# Poisson's ratio and elastic constant C12 across crystals of space group P-6m2, calculated values

This memo covers 12 crystals of space group P-6m2. For each one the table gives the Poisson's ratio and elastic constant C12, calculated with SevenNet-l3i5 in SevenNet.

| crystal | Poisson's ratio | C12 (GPa) |
|---|---|---|
| HfNbN2 | 0.28 | 168.81 |
| In2CdGeO6 | 0.37 | 142.42 |
| GaNi6Sn | 0.36 | 143.87 |
| HfVN2 | 0.31 | 181.68 |
| Co3Cu5 | 0.39 | 169.29 |
| Ni2AuSn | 0.42 | 151.13 |
| FeNi2Pt | 0.32 | 159.15 |
| TaVCo6 | 0.37 | 209.75 |
| TiCo6W | 0.36 | 200.95 |
| NbAlWC | 0.33 | 115.59 |
| FeCo2Ni | 0.39 | 365.06 |
| Sc2CoGeN4 | 0.40 | 170.27 |

Ni2AuSn has the highest Poisson's ratio in the table, at 0.42, and HfNbN2 the lowest Poisson's ratio, at 0.28. Knowing the elastic constant C12 of a crystal in this set tells me little about its Poisson's ratio.